Below are 16 crystals of space group P3m1 that contain sulfur with their elastic constant C11 and shear modulus, each calculated with MACE-MPA-0+D3(BJ) using MACE 0.3.16.

```
crystal	C11 (GPa)	shear modulus (GPa)
Al2SeS	97.5	12.7
Zn5CdSe2S4	104.0	25.3
WMo3TeS7	253.3	38.0
TiPtS4	162.7	27.5
VSnS4	121.0	17.9
Hf5SeS9	149.4	24.9
BeCdSeS	95.2	24.9
GaInS2	80.3	19.4
Cd4Hg2SeS5	76.7	12.0
GaIn3Te2SeS	51.7	11.4
Sn2SeS3	122.0	22.2
Sn5SeS9	134.1	24.5
MgZnCdS3	94.4	18.8
Mg3Cd3Se5S	66.9	13.6
Ge2SeS3	140.8	22.5
Mg2Zn4Se5S	90.5	21.9
```

The elastic constant C11 and the shear modulus mostly rise together: a higher elastic constant C11 usually comes with a higher shear modulus. Al2SeS runs against this trend. Its elastic constant C11 is higher than that of GaInS2 (97.5 GPa against 80.3 GPa), yet its shear modulus is lower (12.7 GPa against 19.4 GPa).

A further exception involves Ge2SeS3 and Zn5CdSe2S4: Ge2SeS3 has the higher elastic constant C11 (140.8 GPa against 104.0 GPa), yet its shear modulus of 22.5 GPa is lower than the 25.3 GPa of Zn5CdSe2S4. WMo3TeS7 shows the highest shear modulus in the table, at 38.0 GPa, while GaIn3Te2SeS shows the lowest shear modulus, at 11.4 GPa.